The table below lists the calculated transverse speed of sound, shear modulus and birefringence of 10 crystals of space group I4/mmm. All values were obtained with PBE in VASP.

```
crystal      transverse speed of sound (km/s)  shear modulus (GPa)  birefringence, extraordinary less ordinary index
Na4BrCl3                                 2.38                   14                                           -0.0003
Ba2ZrO4                                  3.10                   57                                            0.0283
CsK3I2Br2                                1.36                    5                                           -0.0093
SrCa2F6                                  3.16                   35                                            0.0023
CsRb3H2Br2                               1.50                    6                                            0.0031
Cs2Ca2BrCl5                              2.08                   13                                            0.0066
Ba2HfO4                                  2.88                   60                                            0.0239
Cs2Ca2Br5Cl                              1.79                   11                                           -0.0108
CsRb3I2Br2                               1.24                    5                                           -0.0062
Ba2SnO4                                  2.85                   51                                            0.0239
```

Among these crystals, Ba2ZrO4 has the highest birefringence, at 0.0283, and Cs2Ca2Br5Cl the lowest, at -0.0108. As a rule, though not without exceptions, the birefringence rises with the shear modulus. The trend fails for Na4BrCl3 against CsRb3H2Br2: Na4BrCl3 leads in shear modulus (14 GPa against 6 GPa), but its birefringence is lower (-0.0003 against 0.0031). Separating out the 3 crystals that contain oxygen gives an average birefringence of 0.0254 for this group and -0.0021 for all others.